Crystals of space group Cm: calculated band gaps

The band gaps given below for 10 crystals of space group Cm come from calculations with rSCAN in VASP. All structures were relaxed with r2SCAN before these calculations. Unlike the other columns, the mean atomic mass comes straight from the chemical formula and was not calculated.

| crystal | band gap (eV) | mean atomic mass (u) |
|---|---|---|
| ScAlO3 | 3.5 | 24 |
| HfTiO4 | 3.5 | 48 |
| AlGa2InP4 | 1.5 | 51 |
| Si5Ge4PbC2 | 0.0 | 55 |
| Zn5Se2S3 | 2.2 | 58 |
| Si5Ge6Pb | 0.2 | 65 |
| Zr2Hf4CN5 | 0.0 | 82 |
| Cd5Se2S3 | 1.2 | 82 |
| PdPt3Si4 | 0.0 | 100 |
| Hg5Se2S3 | 0.0 | 126 |

The mean atomic mass and the band gap broadly move in opposite directions: a higher mean atomic mass usually comes with a smaller band gap. A counterexample is Cd5Se2S3, whose mean atomic mass (82 u) is higher than that of Si5Ge4PbC2 (55 u) but whose band gap (1.2 eV) is larger than the value for Si5Ge4PbC2 (0.0 eV). The 3 crystals that contain silicon have a mean band gap of 0.1 eV, compared with 1.7 eV for the others. The band gap drops steadily along Zn5Se2S3 2.2 eV, Cd5Se2S3 1.2 eV, Hg5Se2S3 0.0 eV, as one element is replaced by the next heavier member of its group. Whether every one of these crystals can actually be made is not something these calculations show, and some are known only on paper.